# Computed Young's modulus, longitudinal speed of sound and density in a set of crystals of space group I4/mmm

This table holds calculated Young's modulus, longitudinal speed of sound and density for 15 crystals of space group I4/mmm. The method was MACE-MPA-0, and the program MACE.

```
crystal    Young's modulus (GPa)  longitudinal speed of sound (km/s)  density (g/cm³)
Na2SnBi5                    33.9                                 2.6             8.34
MnFe2                      164.3                                 4.7             8.42
Hf4TaC5                    531.7                                 6.8            12.97
CoNiPt2                    260.8                                 4.9            15.63
La4InTe3                    59.5                                 3.5             6.34
LaFe2As2                   115.9                                 4.9             7.62
Ta2NbC3                    517.7                                 7.3            12.05
MnFePt6                    249.4                                 4.6            17.63
Ce2CoO4                    127.0                                 5.3             7.21
FeNi4Pt3                   236.6                                 5.0            13.89
Y2InTl5                     59.8                                 2.8            10.13
BaO2                       101.6                                 5.0             5.38
Zr3Hf2O10                  240.2                                 6.8             7.80
Fe12PdPt3                  121.5                                 4.5            10.82
NbAs2                      226.9                                 6.0             7.94
```

The highest density in the table is that of MnFePt6, at 17.63 g/cm³, and the lowest is that of BaO2, at 5.38 g/cm³. In general, the Young's modulus is higher where the density is higher. Against the tendency, Fe12PdPt3 shows a higher density than Zr3Hf2O10 (10.82 g/cm³ against 7.80 g/cm³) together with a lower Young's modulus (121.5 GPa against 240.2 GPa). A further exception concerns Na2SnBi5 and Ce2CoO4. Na2SnBi5 has the higher density of the two (8.34 g/cm³ against 7.21 g/cm³), yet its Young's modulus is lower than that of Ce2CoO4 (33.9 GPa against 127.0 GPa). Averaged over the 4 crystals that contain platinum, the density is 14.49 g/cm³, against 8.56 g/cm³ for the remaining crystals.